For 17 crystals that contain tantalum, product of resistivity and mean free path and Drude plasma energy were calculated with r2SCAN, using the unnamed plane-wave code. The results are collected below. Mean atomic mass follows from the formula alone and is not a result of the calculations.

```
crystal    structure  resistivity × mean free path (×10⁻¹⁶ Ω m²)  Drude plasma energy (eV)  mean atomic mass (u)
Ta2VCN2           Pm                                       18.75                     3.502                    75
TiTaSiC3        Imm2                                       12.34                     5.264                    49
ZrTaSi          Fmmm                                       14.75                     4.017                   100
Ta2VN3         P-62m                                       29.21                     2.899                    76
Ti2TaRu3      P4/mmm                                       15.78                     4.086                    97
TaWSiC          Pmm2                                       15.15                     4.231                   101
TiTaVC2          R3m                                       23.14                     2.550                    61
HfTaCu2        P-6m2                                        9.94                     4.555                   122
HfTaNbC3        Imm2                                       10.13                     6.350                    81
TaC          WC type                                        7.11                     5.509                    96
TiTaCu2      Heusler                                       10.64                     3.641                    89
TaNbRuN3        Amm2                                       21.35                     3.307                    69
TaCo3     Cu3Au type                                       10.93                     4.404                    89
TaNb3          Fm-3m                                        4.15                     8.948                   115
TaW2           P-3m1                                        9.17                     7.108                   183
TaNbSi          P3m1                                       14.27                     4.706                   101
TiTaC2         P-6m2                                       13.25                     4.949                    63
```

In general, the Drude plasma energy decreases as the product of resistivity and mean free path increases, though not in every case. Compare TaNbSi and TiTaCu2. With 14.27 ×10⁻¹⁶ Ω m², the product of resistivity and mean free path of TaNbSi is larger than the 10.64 ×10⁻¹⁶ Ω m² of TiTaCu2, yet its Drude plasma energy, 4.706 eV, is higher than 3.641 eV. The 3 crystals that contain vanadium have a mean Drude plasma energy of 2.984 eV, the others one of 5.077 eV.

The calculations say nothing about whether all of these crystals can be prepared. A number of them are purely hypothetical so far.